The table below lists the Poisson's ratio, electronic permittivity and Young's modulus of 6 crystals that contain oxygen. All values were calculated with PBE+D3(BJ) in Quantum ESPRESSO.

<table>
<tr><th>crystal</th><th>Poisson's ratio</th><th>electronic relative permittivity</th><th>Young's modulus (GPa)</th></tr>
<tr><td>BiIO (P4/nmm)</td><td>0.24</td><td>8.004</td><td>54.1</td></tr>
<tr><td>BiBrO (P4/nmm)</td><td>0.23</td><td>6.739</td><td>62.1</td></tr>
<tr><td>BiClO (P4/nmm)</td><td>0.28</td><td>6.147</td><td>78.5</td></tr>
<tr><td>AlIO (Pmmn)</td><td>0.23</td><td>4.641</td><td>76.6</td></tr>
<tr><td>AlClO (Pmmn)</td><td>0.21</td><td>3.070</td><td>81.8</td></tr>
<tr><td>AlOF (Pmmn)</td><td>0.19</td><td>2.472</td><td>128.3</td></tr>
</table>

In general, the electronic permittivity tends to be lower where the Young's modulus is higher. BiClO and AlIO do not follow the tendency. The Young's modulus is 78.5 GPa for BiClO and 76.6 GPa for AlIO, so higher for BiClO, while the electronic permittivity of BiClO (6.147) is higher than that of AlIO (4.641).

The electronic permittivity ranges from 2.472 for AlOF to 8.004 for BiIO. In the series BiClO 6.147, BiBrO 6.739, BiIO 8.004, a single element is replaced by the next one down its group of the periodic table, and the electronic permittivity rises at each step. The 3 crystals that contain bismuth have a mean electronic permittivity of 6.963, while the remaining crystals have a mean of 3.394.